Here are 11 crystals of space group Fm-3m with their band gaps. The values come from HSE06@PBE calculations run in GPAW 26.7.0. The crystal structures were relaxed with PBEsol beforehand. Mean atomic mass comes from the formula alone, not from the calculations.

| crystal | band gap (eV) | mean atomic mass (u) |
|---|---|---|
| Rb2SiF6 | 9.58 | 34.8 |
| Ca6HfO8 | 6.13 | 36.5 |
| Rb2PtH6 | 5.00 | 41.3 |
| K2PtH6 | 4.95 | 31.0 |
| Cs2PtH6 | 4.84 | 51.9 |
| Sr2CaWO6 | 4.66 | 49.5 |
| Ba2CaWO6 | 4.61 | 59.5 |
| RbLiTa2O6 | 3.99 | 55.0 |
| Cs2AgBiBr6 | 2.05 | 106.2 |
| Cs2CdHgCl6 | 1.74 | 79.2 |
| Na6AgAuO2 | 1.21 | 47.5 |

As a rule, though with exceptions, the band gap is smaller where the mean atomic mass is higher. Compare Ba2CaWO6 and Na6AgAuO2: Ba2CaWO6 has a mean atomic mass of 59.5 u and Na6AgAuO2 one of 47.5 u, so Ba2CaWO6 has the higher mean atomic mass. Its band gap is larger, though: 4.61 eV for Ba2CaWO6, 1.21 eV for Na6AgAuO2.

Rb2SiF6 has the largest band gap in the table at 9.58 eV, and Na6AgAuO2 the smallest at 1.21 eV. The 3 crystals that contain rubidium have a mean band gap of 6.19 eV, the others one of 3.77 eV. With only one element changing down its group, the band gap goes up and down: K2PtH6 4.95 eV, Rb2PtH6 5.00 eV, Cs2PtH6 4.84 eV.